The table below lists maximum gap near the Fermi level, distance to the site's neighbours and change in volume per atom for 15 tellurium-doped crystals, calculated with PBEsol in VASP 6.6.1.

| crystal | crystal structure | defect | max. gap near the Fermi level (eV) | mean distance to neighbours (Å) | change in volume (%) |
|---|---|---|---|---|---|
| TiCoSb | R3m | Te-doped, −2% biaxial strain in the (111) plane, cell of 24 atoms | 1.01 | 2.48 | 0.065 |
| ZnCdSeS | P3m1 | Te-doped, cell of 36 atoms | 0.64 | 2.67 | 2.053 |
| Al3AsP2 | P3m1 | Te-doped, cell of 54 atoms | 1.20 | 2.67 | 0.977 |
| Al3SbAsP | P3m1 | Te-doped, +2.4% biaxial strain in the (0001) plane, cell of 24 atoms | 0.81 | 2.71 | -0.769 |
| AlAs | zinc blende | Te-doped, cell of 32 atoms | 1.13 | 2.72 | 1.173 |
| MgSiAs2 | I-42d | Te-doped, cell of 32 atoms | 0.98 | 2.73 | 1.682 |
| AlSb | wurtzite | Te-doped, −0.75% biaxial strain in the (0001) plane, cell of 36 atoms | 0.99 | 2.73 | -0.522 |
| Mg4AsCl5 | P-62m | Te-doped, cell of 30 atoms | 1.67 | 2.74 | 3.524 |
| AgBr | rock salt | Te-doped, cell of 32 atoms | 0.41 | 2.75 | 1.152 |
| Ga3InAs3P | Pm | Te-doped, cell of 32 atoms | 0.27 | 2.76 | 2.359 |
| AlInAs2 | P-4m2 | Te-doped, cell of 32 atoms | 0.55 | 2.79 | 2.213 |
| MnSe | rock salt | Te-doped, cell of 28 atoms | 0.28 | 2.80 | 1.405 |
| Al5In3Sb8 | Pm | Te-doped, cell of 32 atoms | 0.25 | 2.81 | 1.103 |
| KMgSb | P6_3mc | Te-doped, cell of 24 atoms | 0.28 | 2.88 | 0.893 |
| BaMg2Bi2 | P-3m1 | Te-doped, cell of 30 atoms | 0.61 | 2.99 | 0.217 |

The largest distance to the site's neighbours in the table belongs to Te-doped BaMg2Bi2 (2.99 Å), the smallest to Te-doped TiCoSb (2.48 Å). There is an inverse tendency between distance to the site's neighbours and maximum gap near the Fermi level. Where the distance to the site's neighbours is larger, the maximum gap near the Fermi level is mostly smaller. Te-doped Mg4AsCl5 goes against this: its distance to the site's neighbours is larger than that of Te-doped ZnCdSeS (2.74 Å against 2.67 Å), yet its maximum gap near the Fermi level is larger (1.67 eV against 0.64 eV). The distance to the site's neighbours of Te-doped AlSb (2.73 Å) is close to that of Te-doped Mg4AsCl5 (2.74 Å). Their maximum gap near the Fermi level values, 0.99 eV and 1.67 eV, are not. For the 4 entries that contain magnesium, the average distance to the site's neighbours comes to 2.83 Å, and for the remainder to 2.72 Å.